## Results for crystals of space group P-3m1: mean nearest-neighbour distance and density

The table lists the mean nearest-neighbour distance and density of 13 crystals of space group P-3m1, as calculated with PBEsol in GPAW.

| crystal | mean nearest-neighbour distance (Å) | density (g/cm³) |
|---|---|---|
| YInCu2O4 | 1.9234 | 5.695 |
| Rb2TiF6 | 2.1179 | 3.851 |
| Zr2CN | 2.3009 | 7.077 |
| Nb4Al2CN | 2.3301 | 6.680 |
| Ni2Pd | 2.4777 | 10.292 |
| ScAl3Ni2 | 2.5339 | 4.718 |
| CuIr | 2.5861 | 16.270 |
| In8Cu5Au3 | 2.6209 | 9.684 |
| Rh3Mo2 | 2.6721 | 11.541 |
| BeCd5Se6 | 2.7323 | 6.917 |
| CaZn2Sb2 | 2.7698 | 5.574 |
| BaGa3Au2 | 2.7703 | 9.318 |
| BaAg2Se2 | 2.8088 | 6.647 |

No consistent tendency links the mean nearest-neighbour distance to the density among the listed crystals.